Below are the minimum optical phonon frequency, longitudinal speed of sound, Poisson's ratio and Young's modulus of 8 crystals that contain phosphorus. They were calculated, not measured. The method was r2SCAN+D3(BJ)-ATM, and the program was the unnamed code.

```
crystal           min. optical phonon at Γ (cm⁻¹)  longitudinal speed of sound (km/s)  Poisson's ratio  Young's modulus (GPa)
SrHgPI (Pmm2)                               41.07                                 2.9            0.248                  39.35
In2SbP (P-4m2)                              49.30                                 4.2            0.293                  69.53
In4SbP3 (P-43m)                             56.32                                 4.5            0.291                  78.17
In3AsP2 (Imm2)                              59.71                                 4.7            0.290                  84.03
Al2InSbP2 (P3m1)                            48.75                                 5.5            0.275                  95.40
Al3AsP2 (P3m1)                              83.14                                 7.3            0.262                 124.89
Al3AsP2 (Imm2)                             118.51                                 7.3            0.262                 125.01
InBPN (P3m1)                               135.03                                 6.9            0.260                 201.89
```

The highest minimum optical phonon frequency in the table belongs to InBPN, with 135.03 cm⁻¹. The lowest belongs to SrHgPI, with 41.07 cm⁻¹. Crystals with a higher minimum optical phonon frequency mostly have a higher Young's modulus as well.

In4SbP3 and Al2InSbP2 go against this tendency. In4SbP3 has the higher minimum optical phonon frequency, 56.32 cm⁻¹ against 48.75 cm⁻¹. Yet its Young's modulus is lower, 78.17 GPa against 95.40 GPa. Split the table into the 3 crystals that contain antimony and the others. The mean minimum optical phonon frequency is 51.46 cm⁻¹ in the first group. It is 87.49 cm⁻¹ in the second. Calculations of this kind leave open whether each crystal can be made. Some of the crystals exist only on paper.